We consider here 7 crystals that contain aluminium, whose formation energy and minimum direct gap were computed with PBEsol in CP2K and are listed in the table that follows. Unlike the other columns, the mean atomic mass is fixed by the formula alone and was not calculated.

| crystal | structure | formation energy (eV/atom) | mean atomic mass (u) | minimum direct gap (eV) |
|---|---|---|---|---|
| TaAl3O7 | C222_1 | -2.659 | 34 | 2.9 |
| AlGa4P5 | I-4 | -0.476 | 46 | 2.0 |
| LaYAl2O6 | Imm2 | -3.355 | 38 | 4.1 |
| YAl2N3 | P-3m1 | -1.355 | 31 | 1.3 |
| Sc3AlO6 | Cm | -3.401 | 26 | 3.8 |
| La3YAl4O12 | Im-3m | -3.323 | 40 | 3.2 |
| MnAl2O4 | spinel | -2.636 | 25 | 2.3 |

The extremes of minimum direct gap are found in LaYAl2O6 (4.1 eV) and YAl2N3 (1.3 eV). A larger minimum direct gap tends to go with a lower formation energy in this table. Compare AlGa4P5 with YAl2N3. With 2.0 eV against 1.3 eV, AlGa4P5 has a larger minimum direct gap, yet its formation energy of -0.476 eV/atom is higher than the -1.355 eV/atom of YAl2N3.